## Calculated distance to the site's neighbours, density of states near the Fermi level and change in volume per atom for point defects in crystals that contain molybdenum

The following table gathers the distance to the site's neighbours, density of states near the Fermi level and change in volume per atom of 10 point defects in crystals that contain molybdenum. All values come from calculations with r2SCAN, carried out in VASP.

| crystal | crystal structure | defect | mean distance to neighbours (Å) | DOS within 0.4 eV of the Fermi level (states/eV per atom) | change in volume (%) |
|---|---|---|---|---|---|
| GaMoAs | I4mm | 20% Pb | 3.139 | 0.442 | 10.568 |
| Ta3WMo2 | Amm2 | 12.5% Ag | 2.982 | 0.735 | 0.378 |
| Mo | bcc | Sn-doped, cell of 32 atoms | 2.814 | 0.562 | 0.813 |
| TiMo | CsCl type | Zr-doped, cell of 32 atoms | 2.801 | 1.465 | 1.171 |
| TaWMo2 | P2/m | 25% Zr | 2.801 | 0.491 | 1.040 |
| NbAl10Mo | R-3 | 10% Zn | 2.798 | 0.376 | -0.063 |
| MoP | WC type | Gd-doped, cell of 36 atoms | 2.607 | 0.408 | 2.683 |
| Re3MoTe4S4 | R3m | Br-doped, cell of 24 atoms | 2.518 | 0.190 | 0.589 |
| TaNbMo2P4 | Amm2 | W-doped, cell of 24 atoms | 2.476 | 0.411 | -0.019 |
| TiMoC2 | R-3m | Pb-doped, cell of 28 atoms | 2.317 | 0.320 | 3.599 |

On the whole, crystals with a higher density of states near the Fermi level also tend to have a larger distance to the site's neighbours, although the trend is not without exceptions. Zr-doped TiMo is one case that doesn't fit. Its density of states near the Fermi level of 1.465 states/eV per atom is higher than the 0.442 states/eV per atom of GaMoAs with 20% Pb. Its distance to the site's neighbours of 2.801 Å is smaller than the 3.139 Å of GaMoAs with 20% Pb.